## Crystals that contain copper: elastic constant C11, bulk modulus and longitudinal speed of sound

We consider 9 crystals that contain copper. Their elastic constant C11, bulk modulus and longitudinal speed of sound were calculated with the unnamed plane-wave code at the PBEsol level and are listed below.

| crystal | structure | C11 (GPa) | bulk modulus (GPa) | longitudinal speed of sound (km/s) |
|---|---|---|---|---|
| CuPtMo6 | Pm-3 | 508 | 273.51 | 6.0 |
| Ta4Cu3 | P6/mmm | 338 | 204.23 | 4.7 |
| Ta2AlCu | P4/mmm | 321 | 179.34 | 4.7 |
| AlCu6Rh | P-6m2 | 260 | 174.59 | 5.3 |
| Ti3Cu2W | P4/mmm | 215 | 155.78 | 5.1 |
| Al2CuRh | P3m1 | 205 | 136.46 | 5.6 |
| Th2Cu | I4/mcm | 132 | 82.36 | 3.3 |
| ErYCu2 | Heusler | 115 | 72.37 | 3.9 |
| GaCuSiSe4 | I-4 | 68 | 44.13 | 4.0 |

The highest elastic constant C11 is found for CuPtMo6 and the lowest for GaCuSiSe4. The order by bulk modulus and the order by elastic constant C11 coincide for every crystal in the table.